### The density of states near the Fermi level and mean nearest-neighbour distance of crystals that contain titanium

The table collects calculated density of states near the Fermi level and mean nearest-neighbour distance for 15 crystals that contain titanium. The method was r2SCAN, and the program VASP.

| crystal | structure | DOS within 0.2 eV of the Fermi level (states/eV per atom) | mean nearest-neighbour distance (Å) |
|---|---|---|---|
| Ti3Rh | Cu3Au type | 1.54 | 2.8247 |
| TiSb | rock salt | 1.04 | 2.7947 |
| TiWGe | R3m | 0.85 | 2.7568 |
| Ti2Cu3Ag | P3m1 | 0.83 | 2.6555 |
| TiWSiGe | Pmm2 | 0.38 | 2.6134 |
| TiWGe | P-62m | 0.76 | 2.5914 |
| TiNiSi2 | P4/mmm | 0.46 | 2.5823 |
| TiNbVSi6 | P2 | 0.28 | 2.5165 |
| TiVSi4 | F222 | 0.31 | 2.4863 |
| Ti6AlSnC2 | Fm-3m | 0.69 | 2.2751 |
| TiAlMoC | P-3m1 | 0.29 | 2.2736 |
| Hf2TiCN2 | Imm2 | 0.31 | 2.2089 |
| Ti4C3N | Pm-3m | 0.21 | 2.1528 |
| ZrTiMoN3 | I4mm | 0.46 | 2.1224 |
| ZrTi2VN4 | P4/mmm | 0.50 | 2.0656 |

There is a tendency for density of states near the Fermi level and mean nearest-neighbour distance to go together: a higher density of states near the Fermi level generally comes with a larger mean nearest-neighbour distance. An exception is ZrTi2VN4: its density of states near the Fermi level is higher than that of TiNbVSi6 (0.50 states/eV per atom against 0.28 states/eV per atom), yet its mean nearest-neighbour distance is smaller (2.0656 Å against 2.5165 Å). The highest density of states near the Fermi level in the table belongs to Ti3Rh, at 1.54 states/eV per atom, and the lowest to Ti4C3N, at 0.21 states/eV per atom.